**Table of mean nearest-neighbour distance and surface energy for films with (100) faces**

The table lists the mean nearest-neighbour distance and surface energy of 11 films with (100) faces. All values were calculated with MACE-MPA-0 in MACE.

```
crystal           crystal structure    film  mean nearest-neighbour distance (Å)  surface energy (J/m²)
FeCl2(100)                   rutile  11.9 Å                               2.3783                   -0.1
GaInO3(100)                    C2/m   6.4 Å                               1.9371                    0.4
VGeO4(100)                     Cmmm   6.3 Å                               1.8412                    0.6
NaAlGe(100)                  P4/nmm   6.3 Å                               2.7416                    0.6
SrPd2As2(100)                I4/mmm   8.7 Å                               2.6505                    0.7
ThAgPO(100)                  P4/nmm   4.0 Å                               2.3520                    1.0
CoNiSiGe(100)                  P2_1   4.6 Å                               2.3595                    1.0
La2AlGa3Ni2(100)               Cmmm   4.2 Å                               2.5331                    1.1
VAl3(100)                    I4/mmm   7.5 Å                               2.6178                    1.7
TaWSi4(100)                    C2/m   8.0 Å                               2.5745                    2.0
CoP(100)                       Pnma   5.0 Å                               2.2298                    2.1
```

Knowing the surface energy of a crystal here says little about its mean nearest-neighbour distance. NaAlGe(100) has the largest mean nearest-neighbour distance in the table, at 2.7416 Å. VGeO4(100) has the smallest, at 1.8412 Å.